### Crystals that contain selenium, computed volume per atom and band gap

This table covers 9 crystals that contain selenium. The columns give volume per atom and band gap, calculated with PBEsol in VASP.

| crystal | structure | volume per atom (Å³) | band gap (eV) |
|---|---|---|---|
| Mg3SeS2 | Imm2 | 23.671 | 2.78 |
| Mg2Cd4SeS5 | P3m1 | 24.587 | 0.93 |
| Na2Cd3Se4 | P-43m | 27.764 | 0.90 |
| Na2Sb2Te3Se | Pm | 29.425 | 0.66 |
| OsSe2 | Pnnm | 18.271 | 0.39 |
| InCuSe2 | R3m | 24.025 | 0.00 |
| MnZnTeSe | Cm | 20.421 | 0.00 |
| Sn4Te2SeS | P4/mmm | 28.274 | 0.00 |
| Zn2Hg2TeSe2S | R3m | 26.017 | 0.00 |

Na2Sb2Te3Se has the largest volume per atom in the table, 29.425 Å³. The smallest volume per atom belongs to OsSe2, with 18.271 Å³. The volume per atom and the band gap show no clear relation in this table. Mg3SeS2 and InCuSe2 almost match in volume per atom (23.671 Å³, 24.025 Å³). In band gap they differ clearly (2.78 eV, 0.00 eV).

PBEsol usually gives band gaps below the measured values.